The table below lists the electron affinity and band gap of 14 films that contain nitrogen, as calculated with HSE06 in VASP. The crystal structures had been relaxed beforehand with PBEsol.

| crystal | crystal structure | film | electron affinity (eV) | band gap (eV) |
|---|---|---|---|---|
| ZrNF(110) | half-Heusler | 3.6 Å | 1.67 | 4.8 |
| SiGeN2O(001) | P2_1 | 14.4 Å | 3.17 | 4.3 |
| YAl2N3(110) | Cmc2_1 | 10.0 Å | 1.52 | 2.9 |
| ScInN2(010) | Pmmn | 9.1 Å | 2.25 | 2.4 |
| InAlN2(110) | I-42d | 10.0 Å | 3.90 | 2.1 |
| ScInPN(11-20) | R3m | 7.5 Å | 3.27 | 2.0 |
| AlGaPN(11-20) | P3m1 | 8.6 Å | 3.46 | 1.9 |
| Li4NF(001) | I4_1/a | 9.8 Å | 1.38 | 1.6 |
| MgSnN2(11-20) | P3m1 | 6.8 Å | 4.49 | 1.4 |
| Ga5Sb3AsN(100) | – | 8 Å, N at the surface | 3.73 | 1.4 |
| YScInN3(001) | – | 10 Å, Y at the surface | 1.94 | 1.3 |
| InN(10-10) | wurtzite | 9.2 Å | 4.66 | 1.0 |
| Ca3AsN(001) | Pnma | 13.3 Å | 1.41 | 1.0 |
| ScN(001) | rock salt | 18.0 Å | 3.12 | 0.9 |

The electron affinity is largest for InN(10-10), at 4.66 eV, and smallest for Li4NF(001), at 1.38 eV. Within this set of crystals, the band gap does not appear to depend on the electron affinity in any systematic way. With an electron affinity of 3.17 eV, SiGeN2O(001) closely matches ScN(001) (3.12 eV), but the band gap of SiGeN2O(001), 4.3 eV, is clearly distinct from the 0.9 eV of ScN(001).